The table below has 6 films with (111) faces in it. The columns are minimum direct gap, ionisation energy and electron affinity. None of it is measured. It all comes from PBE runs in GPAW.

\begin{tabular}{lrrrrr}
\hline
crystal & crystal structure & film & minimum direct gap (eV) & ionisation energy (eV) & electron affinity (eV) \\
\hline
Rb2SnBr6(111) & Fm-3m & 12.7 Å & 1.527 & 6.39 & 4.865 \\
Si(111) & diamond & 9.4 Å, H-capped & 1.742 & 4.84 & 3.692 \\
K2Te(111) & antifluorite & 4.8 Å & 2.090 & 3.40 & 1.467 \\
Rb2Se(111) & antifluorite & 13.8 Å & 1.852 & 3.02 & 1.311 \\
Sr3H2F4(111) & – & 10 Å, H at the surface & 4.796 & 5.57 & 1.212 \\
C(111) & diamond & 14.4 Å, H-capped & 2.663 & 3.50 & 0.835 \\
\hline
\end{tabular}

Put the minimum direct gap next to the electron affinity. Mostly, when one goes up, the other goes down. The trend isn't perfect. Compare K2Te(111) with Rb2Se(111). Minimum direct gap: 2.090 eV and 1.852 eV. Electron affinity: 1.467 eV and 1.311 eV. So K2Te(111) has the larger minimum direct gap, but its electron affinity is larger.